Below are the surface energy and mean nearest-neighbour distance of 10 films that contain sodium. All values were calculated with PET-OMat-S using UPET.

```
crystal          crystal structure    film  surface energy (J/m²)  mean nearest-neighbour distance (Å)
NaHg2(11-20)                P6/mmm  10.3 Å                   0.29                                 3.14
Na3Sb(0001)               P6_3/mmc  14.3 Å                   0.25                                 3.13
NaYInAg(110)                  P4mm   5.1 Å                   0.54                                 3.02
Na2Au2GePb(010)                 Cm   4.6 Å                   0.37                                 2.71
Na4AgCl5(100)                 Immm   8.0 Å                   0.29                                 2.68
NaY2ScS4(010)                 C2/m   7.7 Å                   0.90                                 2.64
NaMnP(100)                  P4/nmm   5.6 Å                   0.93                                 2.52
NaLiS2(010)                   C2/m   9.2 Å                   0.37                                 2.39
NaCoO2(11-20)                 R-3m   8.7 Å                   1.07                                 2.01
NaNbO3(11-20)                  R3c   5.5 Å                   0.60                                 2.00
```

Where the mean nearest-neighbour distance is larger, the surface energy tends to be lower. Against the tendency, NaYInAg(110) has a larger mean nearest-neighbour distance than Na4AgCl5(100) (3.02 Å against 2.68 Å) and still a surface energy that is higher, 0.54 J/m² against 0.29 J/m². A further exception is NaY2ScS4(010): its mean nearest-neighbour distance of 2.64 Å is larger than the 2.39 Å of NaLiS2(010), yet its surface energy, 0.90 J/m², is higher than that of NaLiS2(010) (0.37 J/m²). With almost equal mean nearest-neighbour distance (2.68 Å for Na4AgCl5(100), 2.64 Å for NaY2ScS4(010)), the two still differ clearly in surface energy: 0.29 J/m² and 0.90 J/m².